For this exercise we take 13 crystals of space group Cmmm and tabulate their volume per atom, Fermi velocity, density of states near the Fermi level and density, values that were calculated with LDA using GPAW.

| crystal | volume per atom (Å³) | mean Fermi velocity (×10⁵ m/s) | DOS within 0.2 eV of the Fermi level (states/eV per atom) | density (g/cm³) |
|---|---|---|---|---|
| MnMo | 12.812 | 4.039 | 1.1 | 9.8 |
| NiCu3 | 10.680 | 4.847 | 0.5 | 9.7 |
| RuW | 14.272 | 4.821 | 0.5 | 16.6 |
| Ag3Au | 16.207 | 12.069 | 0.3 | 13.3 |
| TaSi | 15.096 | 8.350 | 0.4 | 11.5 |
| VSi | 12.382 | 4.288 | 0.7 | 5.3 |
| TaGa | 15.810 | 5.831 | 0.4 | 13.2 |
| TaMo | 15.987 | 7.225 | 0.6 | 14.4 |
| ZnAg3 | 15.385 | 11.289 | 0.2 | 10.5 |
| FeRh | 12.487 | 3.513 | 1.4 | 10.6 |
| VAl | 13.503 | 3.806 | 0.6 | 4.8 |
| Ag3Pd | 15.471 | 8.821 | 0.3 | 11.5 |
| TaNbMo2 | 15.930 | 6.596 | 0.6 | 12.1 |

Of all the crystals in the table, RuW has the highest density, 16.6 g/cm³, and VAl the lowest, 4.8 g/cm³. The density and the volume per atom tend to rise together: where the density is higher, the volume per atom is usually larger too. One exception is RuW compared with TaNbMo2. Its density of 16.6 g/cm³ exceeds the 12.1 g/cm³ of TaNbMo2, while its volume per atom of 14.272 Å³ is smaller than the 15.930 Å³ of TaNbMo2. A second exception appears when NiCu3 is compared with VAl. NiCu3 has the higher density (9.7 g/cm³ against 4.8 g/cm³), yet its volume per atom of 10.680 Å³ is smaller than the 13.503 Å³ found for VAl. To find a density, we divide the mean atomic mass by the volume per atom. If the mass is given in u and the volume in Å³, the result must be multiplied by 1.6605 to obtain g/cm³.